Calculations with PBEsol in VASP 6.6.1 supplied the work function, mean nearest-neighbour distance and density of states near the Fermi level shown here for 6 films with (010) faces.

```
crystal          crystal structure                     film  work function (eV)  mean nearest-neighbour distance (Å)  DOS within 0.2 eV of the Fermi level (states/eV per atom)
Ta2NbN3(010)                  Imm2                   13.5 Å               4.554                                2.044                                                       0.37
NiSi(010)                        –   8 Å, Ni at the surface               4.935                                2.304                                                       0.30
Pt4Si2GeSn(010)                  –  12 Å, Sn at the surface               4.521                                2.425                                                       0.41
Al3NiRu2(010)                 Cmmm                   18.5 Å               4.848                                2.516                                                       0.36
TiMo(010)                     Cmmm                    9.2 Å               4.718                                2.642                                                       1.12
Ta2WMo3(010)                     –   14 Å, W at the surface               4.701                                2.710                                                       0.66
```

- Across the table, mean nearest-neighbour distance mostly increases along with density of states near the Fermi level, so a higher density of states near the Fermi level tends to mean a larger mean nearest-neighbour distance.
- Consider Ta2NbN3(010) and NiSi(010). Although the density of states near the Fermi level of Ta2NbN3(010) is higher (0.37 states/eV per atom against 0.30 states/eV per atom), its mean nearest-neighbour distance is smaller: 2.044 Å against 2.304 Å.
- TiMo(010) has the highest density of states near the Fermi level in the table, at 1.12 states/eV per atom, and NiSi(010) the lowest, at 0.30 states/eV per atom.